Volume per atom and shortest interatomic distance for elemental crystals

The unnamed code was used with PBE+D3(BJ) to calculate the volume per atom and shortest interatomic distance of the 6 elemental crystals tabulated below.

| crystal | volume per atom (Å³) | shortest distance (Å) |
|---|---|---|
| C (graphite) | 8.8 | 1.423 |
| Bi (R-3m) | 34.6 | 3.093 |
| P (Cmce) | 17.6 | 2.228 |
| Ga (Fmmm) | 18.2 | 2.671 |
| P (black phosphorus) | 17.6 | 2.227 |
| Ge (diamond) | 23.1 | 2.468 |

Sorting the table by shortest interatomic distance shows that the volume per atom is mostly larger where the shortest interatomic distance is larger, though not in every case. One counter-example is Ga, whose shortest interatomic distance of 2.671 Å is larger than the 2.468 Å of Ge. Even so, its volume per atom is smaller, at 18.2 Å³ compared with 23.1 Å³. Bi has the largest volume per atom of all entries, at 34.6 Å³. At the other end is C, with 8.8 Å³.